This table gives calculated Young's modulus, Debye temperature, Poisson's ratio and density for 9 crystals that contain iridium. The method is PBEsol, and the calculations were done in the unnamed code.

| crystal | structure | Young's modulus (GPa) | elastic Debye temperature (K) | Poisson's ratio | density (g/cm³) |
|---|---|---|---|---|---|
| TaIr5 | C2/m | 524.21 | 419.75 | 0.2560 | 21.8 |
| LiIr2Si | Heusler | 352.69 | 447.44 | 0.2675 | 14.6 |
| LiCoIrSi | R-3m | 313.34 | 504.78 | 0.2593 | 10.8 |
| LiCoIrSi | P3m1 | 312.49 | 504.17 | 0.2601 | 10.8 |
| Ta2IrW | Heusler | 305.34 | 325.82 | 0.3182 | 19.0 |
| IrO2 | I4_1/amd | 211.91 | 404.83 | 0.3290 | 10.3 |
| SrGa2Ir3 | P6/mmm | 206.59 | 320.48 | 0.2950 | 12.8 |
| ZnGaCuIr | I-4m2 | 160.59 | 310.75 | 0.3580 | 12.3 |
| In2Ir | antifluorite | 95.45 | 215.50 | 0.3687 | 11.1 |

The Poisson's ratio ranges from 0.2560 for TaIr5 to 0.3687 for In2Ir. The Poisson's ratio mostly runs against the Young's modulus. A higher Young's modulus usually comes with a lower Poisson's ratio.

Compare LiIr2Si with LiCoIrSi (R-3m). With 352.69 GPa against 313.34 GPa, LiIr2Si has the higher Young's modulus. Its Poisson's ratio, however, is higher, at 0.2675 against 0.2593. The mean Poisson's ratio is 0.2623 for the 3 crystals that contain silicon and 0.3208 for all others.